The table lists the ionisation energy, electron affinity and minimum direct gap of 12 films with (110) faces. All values were calculated with HSE06@PBE in GPAW 26.7.0. Each crystal structure was first relaxed with r2SCAN. The present values were calculated afterwards.

| crystal | crystal structure | film | ionisation energy (eV) | electron affinity (eV) | minimum direct gap (eV) |
|---|---|---|---|---|---|
| SiGe(110) | zinc blende | 9.9 Å, H-capped | 4.9 | 3.1 | 1.7 |
| CdSnP2(110) | I-42d | 6.3 Å | 5.7 | 4.6 | 1.3 |
| GaP(110) | zinc blende | 11.5 Å | 5.7 | 4.0 | 2.5 |
| Li2Se(110) | antifluorite | 12.8 Å | 5.8 | 1.8 | 4.0 |
| Cd2TeSe(110) | Pmn2_1 | 8.0 Å | 5.9 | 4.2 | 1.7 |
| Li2S(110) | antifluorite | 6.0 Å | 6.1 | 1.9 | 4.3 |
| Rb2ICl(110) | P4/mmm | 5.8 Å | 6.1 | 1.4 | 4.7 |
| GaAgSe2(110) | I-42d | 8.4 Å | 6.4 | 4.0 | 2.4 |
| BeSe(110) | zinc blende | 14.6 Å | 6.4 | 3.2 | 3.7 |
| ZrO2(110) | I4_1/amd | 4.2 Å | 6.5 | 1.8 | 4.7 |
| ZnS(110) | zinc blende | 5.7 Å | 6.8 | 3.3 | 3.6 |
| BN(110) | zinc blende | 7.6 Å | 7.5 | 3.5 | 4.7 |

Crystals with a larger minimum direct gap mostly have a smaller electron affinity. BN(110) and SiGe(110) go against this tendency. BN(110) has the larger minimum direct gap, 4.7 eV against 1.7 eV. Yet its electron affinity is larger, 3.5 eV against 3.1 eV.